## Results for crystals of four elements: formation energies

For 8 crystals of four elements, the formation energies were calculated with PBE. The calculations were performed with VASP 6.6.1, and the results are collected in the table. The column for the mean atomic mass contains no calculated results, since this quantity is determined by the formula.

```
crystal	structure	mean atomic mass (u)	formation energy (eV/atom)
Li4SiCO6	C2	13.65	-2.040
Nd3AlCoS7	P6_3	61.92	-1.852
SrAs2H4O8	P-1	24.63	-1.460
Sr8Au5Pt3As8	Amm2	119.60	-0.972
Zn3Cd2Te2S3	R3m	77.23	-0.529
GaIn3Bi2As2	P-4m2	122.75	-0.088
ZnCdC2S6	R-3	39.42	0.019
MnMoSn2Pb2	C222	133.78	0.183
```

With 0.183 eV/atom, MnMoSn2Pb2 has the highest formation energy of all crystals in the table, whereas the formation energy of Li4SiCO6 is lowest, at -2.040 eV/atom. Where the mean atomic mass is higher, the formation energy is mostly higher too. This trend is not followed by Sr8Au5Pt3As8 and ZnCdC2S6. For Sr8Au5Pt3As8, the mean atomic mass is 119.60 u and the formation energy is -0.972 eV/atom, while for ZnCdC2S6 they are 39.42 u and 0.019 eV/atom. Thus the mean atomic mass of Sr8Au5Pt3As8 is higher, but its formation energy is lower.